### Calculated surface energy, band gap, density of states near the Fermi level and work function of films with (11-20) faces

Below, 10 films with (11-20) faces are compared by their surface energy, band gap, density of states near the Fermi level and work function. Every entry is a calculated result, obtained with PBEsol in VASP.

| crystal | crystal structure | film | surface energy (J/m²) | band gap (eV) | DOS within 0.2 eV of the Fermi level (states/eV per atom) | work function (eV) |
|---|---|---|---|---|---|---|
| Lu(11-20) | hcp | 6.9 Å | 1.2 | 0.000 | 1.7 | 3.07 |
| Li2Si(11-20) | R-3m | 4.3 Å | 0.7 | 0.000 | 0.3 | 3.10 |
| MgCu3(11-20) | R-3m | 6.8 Å | 1.1 | 0.000 | 0.3 | 3.89 |
| TiRh(11-20) | R-3m | 10.2 Å | 2.0 | 0.000 | 1.1 | 3.92 |
| MgAl7(11-20) | R-3m | 4.3 Å | 1.0 | 0.000 | 0.5 | 4.09 |
| InNi2AuBi(11-20) | P3m1 | 4.4 Å | 1.0 | 0.000 | 0.7 | 4.51 |
| InBSbN(11-20) | P3m1 | 5.4 Å | 0.5 | 0.000 | 0.2 | 4.59 |
| W2CO(11-20) | P3m1 | 8.8 Å | 0.6 | 0.000 | 0.3 | 4.63 |
| InBAs2(11-20) | P3m1 | 5.6 Å | 0.3 | 0.000 | 0.3 | 4.89 |
| PdPt(11-20) | R-3m | 5.5 Å | 2.2 | 0.000 | 1.9 | 5.32 |

Where the surface energy is higher, the density of states near the Fermi level is mostly higher too. The tendency does not hold for MgCu3(11-20) and MgAl7(11-20): MgCu3(11-20) has the higher surface energy, 1.1 J/m² against 1.0 J/m², but a lower density of states near the Fermi level, 0.3 states/eV per atom against 0.5 states/eV per atom.